Crystals of three elements: net spin moments per atom

For 13 crystals of three elements, the net spin moments per atom were calculated with PBE, using CP2K 2026.2. The values are given in the table below. The structures used here were obtained beforehand by relaxation with rev-vdW-DF2. The mean atomic mass in the table is not a result of the calculations but follows from the formula.

| crystal | mean atomic mass (u) | net moment per atom (μB) |
|---|---|---|
| MnAsO3 (I4mm) | 35.6 | 0.18 |
| MnSbO3 (P4mm) | 44.9 | 0.00 |
| NbMnCl6 (P-31m) | 45.1 | 0.50 |
| NiPbCl4 (C2/m) | 67.9 | 0.33 |
| Ag2ReCl6 (R-3) | 68.3 | 0.33 |
| Cr2I3Cl3 (Amm2) | 73.9 | 0.75 |
| NbCrSe4 (Pmn2_1) | 76.8 | 0.43 |
| NbMnBr6 (P-31m) | 78.4 | 0.50 |
| ReWS4 (P-6m2) | 83.0 | 0.10 |
| VMoTe4 (P-6m2) | 109.5 | 0.16 |
| NbMnI6 (P-31m) | 113.7 | 0.50 |
| Re4Te5Se3 (P3m1) | 135.0 | 0.22 |
| Re2Te3Se (P3m1) | 139.0 | 0.08 |

The smallest net spin moment per atom is obtained for MnSbO3, with 0.00 μB, and the largest for Cr2I3Cl3, with 0.75 μB. No clear relation between the mean atomic mass and the net spin moment per atom is seen in this table.